Films with (11-20) faces that contain molybdenum: density of states near the Fermi level and work function

Listed below are 16 films with (11-20) faces that contain molybdenum together with their density of states near the Fermi level and work function, each obtained from an r2SCAN calculation in VASP. Prior to these calculations, all structures had been relaxed using PBEsol.

| crystal | crystal structure | film | DOS within 0.2 eV of the Fermi level (states/eV per atom) | work function (eV) |
|---|---|---|---|---|
| Ta2MoB6(11-20) | – | 9 Å, Mo at the surface | 0.419 | 5.260 |
| NiMoP2(11-20) | P6_3/mmc | 6.6 Å | 0.498 | 4.858 |
| Mo5Si2C3(11-20) | – | 7 Å, Si at the surface | 0.568 | 4.789 |
| MoSi3C4(11-20) | P3m1 | 7.7 Å | 0.281 | 4.724 |
| NbWMo(11-20) | P3m1 | 11.2 Å | 0.636 | 4.550 |
| Mo5P2C3(11-20) | – | 7 Å, P at the surface | 0.531 | 4.515 |
| W2MoN3(11-20) | P-6m2 | 8.5 Å | 0.449 | 4.473 |
| MoP(11-20) | P6_3/mmc | 4.8 Å | 0.562 | 4.470 |
| MoN(11-20) | WC type | 10.0 Å | 0.472 | 4.285 |
| MoC(11-20) | – | 7 Å, C at the surface | 0.413 | 4.207 |
| WMoN(11-20) | R3m | 7.2 Å | 0.737 | 4.179 |
| HfMoN2(11-20) | P-6m2 | 8.9 Å | 0.578 | 3.970 |
| TaMoN2(11-20) | P3m1 | 9.2 Å | 0.338 | 3.744 |
| TiMoN2(11-20) | P-6m2 | 7.0 Å | 0.602 | 3.320 |
| TiMoN(11-20) | P3m1 | 4.5 Å | 0.520 | 3.267 |
| NaMoO2(11-20) | R-3m | 4.2 Å | 0.536 | 2.209 |

The work function and the density of states near the Fermi level do not appear to be related in any consistent way here. The highest density of states near the Fermi level in the table belongs to WMoN(11-20) (0.737 states/eV per atom). The lowest density of states near the Fermi level belongs to MoSi3C4(11-20) (0.281 states/eV per atom). The densities of states near the Fermi level of Mo5Si2C3(11-20) and MoSi3C4(11-20), at 0.568 states/eV per atom and 0.281 states/eV per atom, are well apart, even though their work functions are nearly equal at 4.789 eV and 4.724 eV.